### Table of Fermi velocity and density of states near the Fermi level for crystals that contain carbon

For 12 crystals that contain carbon, the table gives the Fermi velocity and density of states near the Fermi level as calculated with rev-vdW-DF2 in CP2K. Structural relaxation had been carried out separately, with PBE. Some of these crystals exist only on paper, and calculations of this kind cannot show whether all of them can be made.

| crystal | mean Fermi velocity (×10⁵ m/s) | DOS within 0.2 eV of the Fermi level (states/eV per atom) |
|---|---|---|
| SiBC (P-6m2) | 12.78 | 0.21 |
| ZnBC (P-6m2) | 10.84 | 0.22 |
| ZrHfCN (R3m) | 8.41 | 0.24 |
| HfTaC2 (R-3m) | 7.47 | 0.28 |
| HfTiCN (R3m) | 6.36 | 0.31 |
| HfNbC2 (R-3m) | 6.27 | 0.32 |
| HfNbCN (P4/mmm) | 7.68 | 0.37 |
| ZrNbCN (P4/mmm) | 7.68 | 0.37 |
| TiNbCN (P4/mmm) | 7.05 | 0.39 |
| TaSiC2 (R3m) | 3.59 | 0.39 |
| HfVCN (R3m) | 3.88 | 0.46 |
| NbMoCN (P4/mmm) | 5.14 | 0.65 |

The density of states near the Fermi level of NbMoCN, 0.65 states/eV per atom, is the highest in the table, and that of SiBC, 0.21 states/eV per atom, is the lowest. Where the density of states near the Fermi level is higher, the Fermi velocity is mostly lower. A counterexample is HfNbCN, whose density of states near the Fermi level of 0.37 states/eV per atom is higher than the 0.31 states/eV per atom of HfTiCN, while its Fermi velocity, 7.68 ×10⁵ m/s, is higher than the 6.36 ×10⁵ m/s found for HfTiCN. A mean density of states near the Fermi level of 0.42 states/eV per atom holds for the 5 crystals that contain niobium, and one of 0.30 states/eV per atom for the others.